Calculated maximum gap near the Fermi level, maximum shift of a host atom and outward shift of the neighbours of point defects in crystals that contain arsenic

We begin with a table of 8 point defects in crystals that contain arsenic, giving the maximum gap near the Fermi level, maximum shift of a host atom and outward shift of the neighbours of each as calculated with PBE in the program VASP.

```
crystal	crystal structure	defect	max. gap near the Fermi level (eV)	max. shift of a host atom (Å)	mean outward shift of neighbours (Å)
Al2SbAs	P-4m2	Sb-on-As antisite, cell of 32 atoms	1.0	0.15	0.14
Ga2AsP	R3m	As-on-Ga antisite (next to 3 As and 1 P), cell of 28 atoms	0.3	0.23	0.13
Al2In2Sb3As	Pmm2	As-on-Al antisite (next to 2 As and 2 Sb), cell of 32 atoms	0.4	0.25	0.10
AlAs	zinc blende	Al-on-As antisite, cell of 54 atoms	0.5	0.09	0.09
AlGaSbAs	R3m	Al-on-As antisite, cell of 28 atoms	0.5	0.09	0.01
Al3InAs4	P-4m2	Al vacancy (site 2 of 2), cell of 31 atoms	0.8	0.10	-0.06
Al3SbAs2	Imm2	Al-on-Sb antisite, cell of 30 atoms	0.2	0.39	-0.10
In4Sb3As	P-43m	As vacancy, cell of 31 atoms	0.2	0.72	-0.11
```

The maximum gap near the Fermi level and the maximum shift of a host atom broadly move in opposite directions: the crystals with a larger maximum gap near the Fermi level are, for the most part, those with a smaller maximum shift of a host atom. This does not hold for every pair. Although the maximum gap near the Fermi level of the Sb-on-As antisite in Al2SbAs (1.0 eV) is larger than that of the Al-on-As antisite in AlAs (0.5 eV), the maximum shift of a host atom of the Sb-on-As antisite in Al2SbAs is larger: 0.15 Å against 0.09 Å.